Calculated electron affinity and band gap of films with (11-20) faces

For 10 films with (11-20) faces, I calculated the electron affinity and band gap with HSEsol, using the unnamed plane-wave code. The values are collected below. These values refer to structures relaxed beforehand with r2SCAN.

\begin{tabular}{lrrrr}
\hline
crystal & crystal structure & film & electron affinity (eV) & band gap (eV) \\
\hline
Si3Sn(11-20) & P3m1 & 4.0 Å, H-capped & 2.52 & 3.4 \\
AlInBiAs(11-20) & R3m & 20.1 Å & 4.23 & 0.6 \\
In5Sb2AsP2(11-20) & R3m & 8.7 Å & 3.82 & 1.4 \\
In4CdSb4S(11-20) & R3m & 4.5 Å & 3.56 & 1.7 \\
Ga2BSbAs2(11-20) & P3m1 & 9.7 Å & 4.09 & 1.2 \\
NaCrS2(11-20) & R-3m & 7.1 Å & 3.82 & 1.5 \\
Cs2O(11-20) & R-3m & 8.2 Å & 0.96 & 1.7 \\
HgZnTe2(11-20) & R3m & 4.4 Å & 3.35 & 2.4 \\
Ga4SbAsP2(11-20) & R3m & 10.2 Å & 4.09 & 1.2 \\
Y2GaInN4(11-20) & R-3m & 8.4 Å & 2.60 & 1.7 \\
\hline
\end{tabular}

The largest electron affinity in the table belongs to AlInBiAs(11-20) (4.23 eV), and the smallest to Cs2O(11-20) (0.96 eV). Crystals with a larger electron affinity tend to have a smaller band gap, although the trend is not strict. This does not hold for HgZnTe2(11-20) and Cs2O(11-20). Although the electron affinity of HgZnTe2(11-20) is larger (3.35 eV compared with 0.96 eV), its band gap is larger (2.4 eV compared with 1.7 eV). For the 4 crystals that contain arsenic, the electron affinity averages 4.06 eV. The remaining crystals average 2.80 eV.